### Young's modulus, mean nearest-neighbour distance, Debye temperature and Poisson's ratio across crystals that contain strontium

For 12 crystals that contain strontium, we calculated the Young's modulus, mean nearest-neighbour distance, Debye temperature and Poisson's ratio with SevenNet-l3i5 in SevenNet, and the results are gathered in the table below.

\begin{tabular}{lrrrr}
\hline
crystal & Young's modulus (GPa) & mean nearest-neighbour distance (Å) & elastic Debye temperature (K) & Poisson's ratio \\
\hline
Sr2TaRuO6 (C2/m) & 123 & 2.118 & 359.33 & 0.38 \\
Sr2RuSnO6 (C2/m) & 129 & 2.127 & 393.50 & 0.36 \\
BaSrLa2Cu2B2O10 (P4) & 97 & 1.857 & 356.12 & 0.34 \\
Sr2CaMgC4O12 (Pm) & 66 & 1.521 & 397.49 & 0.34 \\
Sr4MgCdSi4O14 (P-4) & 90 & 1.820 & 404.82 & 0.31 \\
Sr2ZrSnO6 (Pmm2) & 165 & 2.202 & 462.46 & 0.30 \\
Sr4Sb2O (I4/mmm) & 48 & 2.864 & 210.14 & 0.29 \\
Sr2Ti2P2OF2 (I4/mmm) & 98 & 2.378 & 391.27 & 0.28 \\
Sr2HfPbO6 (Fm-3m) & 171 & 2.249 & 406.53 & 0.28 \\
SrCaHf2O6 (Imm2) & 219 & 2.153 & 483.70 & 0.27 \\
Sr2HfPbO6 (P4/mmm) & 185 & 2.256 & 424.85 & 0.27 \\
SrHfO3 (cubic perovskite) & 243 & 2.242 & 495.72 & 0.25 \\
\hline
\end{tabular}

- There is a general tendency for the Debye temperature to be higher in crystals whose Young's modulus is higher.
- An exception appears with Sr2TaRuO6 and Sr2CaMgC4O12. The Debye temperature of Sr2TaRuO6 is lower (359.33 K, against 397.49 K for Sr2CaMgC4O12), even though Sr2TaRuO6 has the higher Young's modulus (123 GPa, against 66 GPa).
- A similar case involves Sr2RuSnO6 and Sr4MgCdSi4O14. Comparing the two, Sr2RuSnO6 has the higher Young's modulus at 129 GPa, whereas Sr4MgCdSi4O14 has 90 GPa. Even so, the Debye temperature of Sr2RuSnO6 is lower than that of Sr4MgCdSi4O14, 393.50 K against 404.82 K.
- The highest Young's modulus in the table belongs to SrHfO3 (243 GPa). The lowest Young's modulus belongs to Sr4Sb2O (48 GPa).
- For the 4 crystals that contain hafnium, the mean Young's modulus comes to 204 GPa. The remaining crystals average 102 GPa.